## Results on mean nearest-neighbour distance and Fermi velocity for crystals of two elements

Calculations with r2SCAN+rVV10 in VASP have now been completed for 8 crystals of two elements, and the table presents the resulting mean nearest-neighbour distance and Fermi velocity.

| crystal | mean nearest-neighbour distance (Å) | mean Fermi velocity (×10⁵ m/s) |
|---|---|---|
| InTe (rock salt) | 3.10 | 9.6 |
| Hg2Sn (antifluorite) | 3.00 | 10.9 |
| SnSe (P4_2/mmc) | 2.79 | 5.7 |
| Ru3Mo (Cu3Au type) | 2.70 | 5.2 |
| TiMo (Cmmm) | 2.66 | 4.6 |
| NiSb (NiAs type) | 2.58 | 6.7 |
| TiS (NiAs type) | 2.47 | 2.8 |
| CrB (Cmcm) | 1.96 | 3.6 |

The table shows a tendency for Fermi velocity and mean nearest-neighbour distance to increase together, though not without exceptions. One departure from the trend concerns NiSb and Ru3Mo. With a Fermi velocity of 6.7 ×10⁵ m/s, NiSb lies above Ru3Mo at 5.2 ×10⁵ m/s, but its mean nearest-neighbour distance, 2.58 Å, is smaller than that of Ru3Mo, 2.70 Å. The highest Fermi velocity in the table belongs to Hg2Sn (10.9 ×10⁵ m/s), the lowest to TiS (2.8 ×10⁵ m/s).